Calculations with SevenNet-0 in SevenNet give the volume per atom and density of the 11 crystals that contain antimony listed in the table below. The mean atomic mass needs no calculation of this kind, since the formula determines it.

| crystal | structure | mean atomic mass (u) | volume per atom (Å³) | density (g/cm³) |
|---|---|---|---|---|
| AlIn3Sb4 | Pmm2 | 107.3 | 34.916 | 5.10 |
| SnSb7 | R3m | 121.4 | 32.061 | 6.29 |
| Al2Ga2InSb5 | R3m | 91.7 | 31.403 | 4.85 |
| GaSb | zinc blende | 95.7 | 30.044 | 5.29 |
| Ga5Sb4As | Imm2 | 91.1 | 28.679 | 5.27 |
| Ga2SbP | Pmm2 | 73.0 | 24.780 | 4.89 |
| Ca3Ag3SbAsP | P-6 | 74.6 | 22.376 | 5.54 |
| PtSb | NiAs type | 158.4 | 21.318 | 12.34 |
| LiIn3Fe6Sb3 | P-6m2 | 80.9 | 16.865 | 7.97 |
| Na2TaSbO6 | R-3 | 44.5 | 12.036 | 6.14 |
| Sb2O5 | P2_1/c | 46.2 | 11.882 | 6.46 |

Of all the crystals in the table, AlIn3Sb4 has the largest volume per atom, 34.916 Å³, and Sb2O5 the smallest, 11.882 Å³. The volume per atom tends to follow the mean atomic mass. Crystals whose mean atomic mass is higher mostly show a larger volume per atom, though not in every case.

PtSb is an exception: its mean atomic mass is higher than that of Al2Ga2InSb5 (158.4 u against 91.7 u), yet its volume per atom is smaller, 21.318 Å³ against 31.403 Å³. Taking the 4 crystals that contain gallium on their own, we find a mean volume per atom of 28.727 Å³. For the remaining crystals the mean is 21.636 Å³.

It should be kept in mind that such calculations say nothing about whether each of these crystals can actually be made. Some of them exist only on paper.